This entry collects maximum atomic spin moment, substitution energy and change in volume per atom for 7 tantalum-doped crystals. None of the values is measured: I calculated all of them in the unnamed code with r2SCAN+rVV10.

```
crystal	crystal structure	defect	max. spin moment of an atom (μB)	substitution energy (eV)	change in volume (%)
BiFeO3	R3c	Ta-doped, cell of 40 atoms	3.86	-2.9	-0.5
Rb3Cr2Cl9	P6_3/mmc	Ta-doped, cell of 28 atoms	2.96	1.1	1.9
ZnTe	zinc blende	Ta-doped, cell of 32 atoms	1.62	3.7	1.2
VPt3S8	P-3m1	Ta-doped, cell of 36 atoms	1.33	-1.1	2.2
CaF2	fluorite	Ta-doped, cell of 24 atoms	0.70	8.8	-1.4
Cu2ZnSnS4	I-4	Ta-doped, cell of 32 atoms	0.51	-0.5	-0.7
MgGeAs2	I-42d	Ta-doped, cell of 32 atoms	0.48	0.8	0.9
```

I find the highest substitution energy for Ta-doped CaF2 and the lowest for Ta-doped BiFeO3, at 8.8 eV and −2.9 eV respectively. Between change in volume per atom and substitution energy there is no evident link in these data. Defect energies in this entry are for neutral defects whose atoms are exchanged with the pure elements.